## Computed mean nearest-neighbour distance and density of crystals that contain copper

Using CP2K 2026.2 with PBE+D3(BJ), we calculated the mean nearest-neighbour distance and density of 11 crystals that contain copper. Here are the numbers. The mean atomic mass column is derived from the formula alone and is not part of the computed results.

```
crystal            mean nearest-neighbour distance (Å)  density (g/cm³)  mean atomic mass (u)
CuAgN (P6_3/mmc)                                  2.20             8.02                    62
LaZnCu (Imm2)                                     2.76             7.22                    89
K5CuSb2 (R-3m)                                    3.15             2.99                    63
CuCl (I4_1/amd)                                   2.15             4.02                    49
CuAg5Bi2 (Pm)                                     2.85            10.88                   128
InCuF4 (C2/m)                                     2.09             4.87                    42
CaCuSnO4 (I4mm)                                   2.07             5.59                    41
In2Cu (I4/mmm)                                    2.84             8.07                    98
Cu2GeSe3 (Imm2)                                   2.39             5.56                    73
CuBi2O4 (I4/mmm)                                  2.20             9.17                    78
In2CuAsS2 (I-4m2)                                 2.45             5.07                    72
```

The largest mean nearest-neighbour distance in the table belongs to K5CuSb2 (3.15 Å), and the smallest to CaCuSnO4 (2.07 Å). The mean atomic mass and the mean nearest-neighbour distance mostly move together here. A crystal with a higher mean atomic mass usually also has a larger mean nearest-neighbour distance. One exception is LaZnCu compared with K5CuSb2: LaZnCu has the higher mean atomic mass of the two (89 u against 63 u), yet its mean nearest-neighbour distance is smaller (2.76 Å against 3.15 Å).